Calculations with r2SCAN in VASP gave the density, formation energy and mean nearest-neighbour distance of 12 crystals that contain silver, which are collected in the table. Unlike the other columns, the mean atomic mass was not calculated but derived from the formula.

| crystal | density (g/cm³) | formation energy (eV/atom) | mean atomic mass (u) | mean nearest-neighbour distance (Å) |
|---|---|---|---|---|
| Ba2Ag2BiSb (P-6m2) | 7.0 | −0.86 | 137 | 3.1153 |
| Ag2Te (P2_1/c) | 8.2 | −0.09 | 114 | 2.8647 |
| Li2AgBi (Cmcm) | 6.3 | −0.37 | 83 | 2.8375 |
| Zr4Ti4CuAg3 (I4mm) | 7.0 | −0.05 | 79 | 2.8257 |
| In7Cu2Ag2Au (P2) | 9.1 | −0.02 | 112 | 2.8005 |
| LiAg2Sn (Pm-3m) | 7.8 | −0.13 | 85 | 2.7449 |
| Al3Cu2Ag (P2/m) | 6.1 | −0.08 | 53 | 2.6093 |
| Al8Cu3Ag (C222) | 4.7 | −0.08 | 43 | 2.5307 |
| Li2AgP (P6_3/mmc) | 4.1 | −0.57 | 38 | 2.5156 |
| CsKAg2F6 (I422) | 5.0 | −2.08 | 50 | 2.3271 |
| Zn2GaAgS4 (Aem2) | 4.4 | −0.78 | 55 | 2.3174 |
| VTlAgF6 (F-43m) | 5.1 | −2.46 | 53 | 2.0458 |

In general, the mean atomic mass is higher where the mean nearest-neighbour distance is larger. One departure from this concerns Al8Cu3Ag and Zn2GaAgS4. Although the mean nearest-neighbour distance of Al8Cu3Ag is larger, at 2.5307 Å against 2.3174 Å, its mean atomic mass is lower, at 43 u against 55 u.